Crystals that contain vanadium: elastic constant C13, maximum zone-centre phonon frequency without LO shift and shear modulus

Listed below are 16 crystals that contain vanadium with their elastic constant C13, maximum zone-centre phonon frequency without LO shift and shear modulus, as calculated with PET-OMat-S in UPET 0.3.1.

| crystal | structure | C13 (GPa) | max. phonon at Γ, no LO shift (cm⁻¹) | shear modulus (GPa) |
|---|---|---|---|---|
| VPt8 | I4/mmm | 214.38 | 181.8 | 71.53 |
| TiV3W8 | P-4m2 | 174.76 | 303.9 | 73.04 |
| V8Pt | I4/mmm | 151.18 | 319.5 | 56.18 |
| Ta6V7 | R-3m | 144.48 | 332.2 | 52.70 |
| VRu4Ge | P-6 | 143.08 | 336.3 | 63.82 |
| TiVMnRu | P4mm | 116.66 | 360.1 | 98.45 |
| NbVSi2 | R-3m | 127.58 | 369.6 | 48.67 |
| HfTaVN3 | P3m1 | 217.85 | 529.8 | 109.10 |
| ZrVN2 | P3m1 | 173.81 | 545.9 | 117.90 |
| TiVPb2O6 | P4/mmm | 160.68 | 562.5 | 56.11 |
| TiVMoN3 | P3m1 | 232.63 | 581.3 | 115.05 |
| Nb4V2C3 | P-3m1 | 122.30 | 633.5 | 64.26 |
| TaV5N6 | P-6m2 | 157.02 | 660.1 | 243.94 |
| TiVWC2 | R3m | 158.53 | 673.7 | 130.55 |
| VW2CN2 | P3m1 | 176.02 | 686.9 | 201.21 |
| VB2 | P6/mmm | 117.25 | 911.8 | 232.61 |

The highest maximum zone-centre phonon frequency without LO shift was calculated for VB2, at 911.8 cm⁻¹, and the lowest maximum zone-centre phonon frequency without LO shift for VPt8, at 181.8 cm⁻¹. The crystals with the higher shear modulus generally also had the higher maximum zone-centre phonon frequency without LO shift. The tendency did not hold for VPt8 and NbVSi2. With a higher shear modulus (71.53 GPa against 48.67 GPa), VPt8 nevertheless had the lower maximum zone-centre phonon frequency without LO shift of the two (181.8 cm⁻¹ against 369.6 cm⁻¹).